**Calculated ionisation energy, mean nearest-neighbour distance, electron affinity and band gap for films that contain oxygen**

Listed below are 10 films that contain oxygen together with their ionisation energy, mean nearest-neighbour distance, electron affinity and band gap. The values come from PBE calculations performed in GPAW.

| crystal | crystal structure | film | ionisation energy (eV) | mean nearest-neighbour distance (Å) | electron affinity (eV) | band gap (eV) |
|---|---|---|---|---|---|---|
| SiO2(100) | Pna2_1 | 5.1 Å | 8.36 | 1.6379 | 2.9 | 5.50 |
| Na2SO4(001) | Fddd | 9.4 Å | 6.94 | 1.7453 | 2.3 | 4.68 |
| TiO2(010) | Pnma | 3.8 Å | 7.81 | 1.8231 | 4.2 | 3.60 |
| GeO2(0001) | P3_121 | 13.4 Å | 8.34 | 1.7732 | 5.1 | 3.26 |
| Mg2As2O7(110) | C2/m | 5.2 Å | 7.63 | 1.7723 | 4.5 | 3.16 |
| Mg4CdO5(010) | Immm | 4.4 Å | 5.12 | 2.1441 | 3.0 | 2.13 |
| SnO2(010) | Pbcn | 5.8 Å | 7.35 | 2.0094 | 6.2 | 1.11 |
| HfGeO4(100) | Cmmm | 13.1 Å | 7.87 | 1.9288 | 6.9 | 1.02 |
| Cu6Ag2SO3(0001) | – | 12 Å, S at the surface | 5.25 | 1.9690 | 4.3 | 0.91 |
| Cd2SnO4(010) | Pbam | 10.1 Å | 5.90 | 2.1183 | 5.2 | 0.67 |

The band gap is largest for SiO2(100) and smallest for Cd2SnO4(010), with values of 5.50 eV and 0.67 eV respectively. Taken as a whole, the entries with a larger band gap show a smaller mean nearest-neighbour distance in most cases.

One departure concerns Mg4CdO5(010) and Cu6Ag2SO3(0001). The band gap is 2.13 eV for Mg4CdO5(010) and 0.91 eV for Cu6Ag2SO3(0001), while the mean nearest-neighbour distance is 2.1441 Å and 1.9690 Å respectively, so the mean nearest-neighbour distance of Mg4CdO5(010) is larger despite the larger band gap. A further exception is TiO2(010) compared with Mg2As2O7(110): the band gap of TiO2(010) is larger (3.60 eV against 3.16 eV), yet its mean nearest-neighbour distance is larger (1.8231 Å against 1.7723 Å).